**Results for crystals of space group Cm: mean nearest-neighbour distance and density**

For 18 crystals of space group Cm I calculated the mean nearest-neighbour distance and density with PBEsol, using VASP, and the following table sets out the results. The mean atomic mass in the table is not a result of the calculations. It follows directly from the formula.

```
crystal        mean nearest-neighbour distance (Å)  density (g/cm³)  mean atomic mass (u)
Mg4Zn3O7                                    2.1045            5.053                    29
Al5GaP6                                     2.3655            2.647                    33
NaLiGe4N6                                   1.8844            4.780                    34
MgMnGe2N4                                   1.8789            4.458                    35
Al3Ga2InP2N4                                2.0210            4.369                    38
CdCu3O4                                     1.9423            6.324                    46
Al5In3Sb4P2N2                               2.2753            4.842                    66
La3LuO6                                     2.2967            7.542                    69
Sb6Se5C5                                    2.1616            5.707                    74
K4AgAuSbP                                   2.9207            4.216                    77
Ga4Sb3P                                     2.5075            5.332                    84
Zn2CdTe2O                                   2.2475            6.223                    86
As2Te2S                                     2.5467            5.663                    87
ZnBe2CdTe4                                  2.5017            5.594                    88
Al3In3Sb4As2                                2.6250            4.976                    89
CdAg2PbTeS3                                 2.5341            5.948                    95
MgZn2CdTe4                                  2.6753            5.237                    97
K4AgAuBiSb                                  3.1222            4.891                    99
```

If I compare two crystals from the table, the one with the larger mean nearest-neighbour distance more often than not has the higher mean atomic mass. Compare Al5GaP6 and CdCu3O4. The mean nearest-neighbour distance is 2.3655 Å for Al5GaP6 and 1.9423 Å for CdCu3O4, the mean atomic mass 33 u and 46 u. Here the crystal with the larger mean nearest-neighbour distance has the lower mean atomic mass, contrary to the trend. Likewise, K4AgAuSbP has a larger mean nearest-neighbour distance than ZnBe2CdTe4, at 2.9207 Å compared with 2.5017 Å, while its mean atomic mass, 77 u, is lower than that of ZnBe2CdTe4, which is 88 u. I find the largest mean nearest-neighbour distance for K4AgAuBiSb, at 3.1222 Å, and the smallest for MgMnGe2N4, at 1.8789 Å.